### Band gaps calculated for crystals of space group Cm

The following table gives band gaps for 7 crystals of space group Cm. The values were obtained with LDA, as implemented in GPAW. Before these calculations, all structures had been relaxed with rev-vdW-DF2. The column with the mean atomic mass follows from the formula alone.

```
crystal      band gap (eV)  mean atomic mass (u)
Ta2W2Te7S             0.00                   138
NbMo3Te6Se2           0.00                   109
TiWMo2Te8             0.00                   120
Hf2Se3S               0.32                   104
W2Mo2Te7S             0.56                   124
CdGeSn2O4             0.61                    61
CdGe2SnO4             0.97                    55
```

As a tendency, the band gap is smaller for the crystals with a higher mean atomic mass. The tendency fails for W2Mo2Te7S and NbMo3Te6Se2. Although W2Mo2Te7S has the higher mean atomic mass, 124 u against 109 u, its band gap of 0.56 eV is larger than the 0.00 eV of NbMo3Te6Se2. The 4 crystals that contain tellurium have a mean band gap of 0.14 eV. For the others, the mean is 0.63 eV.